Here we list density and mean nearest-neighbour distance for 8 crystals of four elements. The calculations used rigid-ion Morse and were run in LAMMPS 22 Jul 2025. Note on mean atomic mass: it is derived from the formula alone.

\begin{tabular}{lrrrr}
\hline
crystal & structure & mean atomic mass (u) & density (g/cm³) & mean nearest-neighbour distance (Å) \\
\hline
Ba3ZrSn2O9 & Cmmm & 59.0 & 6.9 & 2.23 \\
Zr2GeSnO8 & I-42m & 41.8 & 6.3 & 1.95 \\
SrCaSn2O6 & P4/mmm & 46.1 & 5.8 & 2.18 \\
SrAl2SnO6 & R32 & 35.6 & 5.6 & 1.97 \\
ZrSiGe2O8 & P2/m & 32.7 & 5.4 & 1.87 \\
ScZn4AlO7 & P6\_3/mmc & 34.3 & 5.1 & 1.94 \\
ZrTiSi2O8 & Immm & 26.9 & 4.5 & 1.84 \\
Mg2TiSnO6 & P4/mmm & 31.1 & 4.3 & 2.07 \\
\hline
\end{tabular}

The mean nearest-neighbour distance is largest for Ba3ZrSn2O9 and smallest for ZrTiSi2O8. The values are 2.23 Å and 1.84 Å. Sorting by mean atomic mass roughly sorts by mean nearest-neighbour distance too. Crystals with a higher mean atomic mass mostly have a larger mean nearest-neighbour distance. The trend does not hold for Zr2GeSnO8 and Mg2TiSnO6. Mean atomic mass: 41.8 u for Zr2GeSnO8, 31.1 u for Mg2TiSnO6. Mean nearest-neighbour distance: 1.95 Å for Zr2GeSnO8, 2.07 Å for Mg2TiSnO6. So Zr2GeSnO8 has the higher mean atomic mass, but its mean nearest-neighbour distance is smaller.